## Elemental crystals: calculated maximum zone-centre phonon frequency without LO shift, longitudinal speed of sound and transverse speed of sound

Here are the maximum zone-centre phonon frequency without LO shift, longitudinal speed of sound and transverse speed of sound I calculated for 11 elemental crystals, using PET-MAD-S 1.6 as implemented in UPET.

```
crystal	max. phonon at Γ, no LO shift (cm⁻¹)	longitudinal speed of sound (km/s)	transverse speed of sound (km/s)
C (diamond)	1263.94	17.3	11.73
Si (diamond)	510.57	8.4	4.92
Si (Ia-3)	453.42	8.2	5.03
Ti (P6/mmm)	217.06	6.2	3.47
Ti (hcp)	190.66	5.5	2.51
Ge (diamond)	285.64	4.5	2.62
Ge (Ia-3)	247.88	4.5	2.70
Ge (R-3)	261.90	4.5	2.71
Sn (diamond)	179.42	3.4	1.86
Sb (R-3m)	160.08	3.1	1.84
Te (P3_221)	137.84	2.2	1.19
```

The transverse speed of sound and the maximum zone-centre phonon frequency without LO shift broadly go together here, so that a higher transverse speed of sound usually comes with a higher maximum zone-centre phonon frequency without LO shift. An example that does not follow the pattern is Ti (P6/mmm), whose transverse speed of sound of 3.47 km/s exceeds the 2.62 km/s of Ge (diamond), while the maximum zone-centre phonon frequency without LO shift of Ti (P6/mmm) (217.06 cm⁻¹) is lower than that of Ge (diamond) (285.64 cm⁻¹). No crystal in the table has a maximum zone-centre phonon frequency without LO shift above that of C, which is 1263.94 cm⁻¹, or below that of Te, which is 137.84 cm⁻¹.